Crystals of space group Cm that contain antimony: maximum zone-centre phonon frequency without LO shift and volume per atom

For 9 crystals of space group Cm that contain antimony, the table gives maximum zone-centre phonon frequency without LO shift and volume per atom. The values come from SevenNet-l3i5 calculations that I run in SevenNet 0.13.0.

```
crystal      max. phonon at Γ, no LO shift (cm⁻¹)  volume per atom (Å³)
LaTi2SbO6                                   566.9                12.967
Al2B2SbAs3                                  652.7                19.491
Ga7SbAs2P4                                  337.3                22.700
Al7SbAs2P4                                  407.6                22.715
AlGa4Sb2As3                                 312.8                26.021
Al3SbAs2                                    338.7                26.063
In7SbAs2P4                                  320.1                28.646
Al3Ga2InSb6                                 273.1                31.066
Al4InSb5                                    275.1                31.404
```

On the whole, the volume per atom falls as the maximum zone-centre phonon frequency without LO shift rises: where the maximum zone-centre phonon frequency without LO shift is higher, the volume per atom tends to be smaller. Al2B2SbAs3 and LaTi2SbO6 go against this: Al2B2SbAs3 has the higher maximum zone-centre phonon frequency without LO shift (652.7 cm⁻¹ against 566.9 cm⁻¹), yet its volume per atom is larger, 19.491 Å³ against 12.967 Å³. Of all the crystals here, Al2B2SbAs3 comes out with the highest maximum zone-centre phonon frequency without LO shift (652.7 cm⁻¹), while Al3Ga2InSb6 has the lowest (273.1 cm⁻¹).